For each of 8 point defects in crystals that contain aluminium, the defect formation energy and gap between filled and empty levels were calculated with PBE+D3(BJ) using CP2K 2026.2 and are given in the table below.

```
crystal     crystal structure                                                                      defect  defect formation energy (eV)  gap between filled and empty levels (eV)
Al2Se2BrCl               Pmm2  Li interstitial, −1.2% biaxial strain in the (001) plane, cell of 25 atoms                         −0.53                                     0.000
Al2Ga2BP5                 R3m                            P-on-Ga antisite (site 2 of 2), cell of 30 atoms                          2.53                                     0.000
AlCl3                    C2/m  Li interstitial, +2.4% biaxial strain in the (001) plane, cell of 33 atoms                          0.39                                     0.000
AlSb              zinc blende                                            O interstitial, cell of 55 atoms                         −1.66                                     1.136
Al8Se7S                    Cm                                           Li interstitial, cell of 33 atoms                         −0.38                                     0.000
Al3Ga5Se8                P3m1                                  Se vacancy (site 6 of 8), cell of 47 atoms                          2.85                                     0.645
Al2AsPO8                 P222                                            O interstitial, cell of 25 atoms                          0.95                                     3.142
AlInHgTe4                 I-4                                         Al-on-In antisite, cell of 35 atoms                         −0.20                                     1.155
```

In this table, the defect formation energy and the gap between filled and empty levels show no clear relation. Of all entries, the Se vacancy in Al3Ga5Se8 has the highest defect formation energy (2.85 eV). The lowest belongs to the O interstitial in AlSb (−1.66 eV). Defect energies are for neutral defects, with atoms exchanged with the pure elements.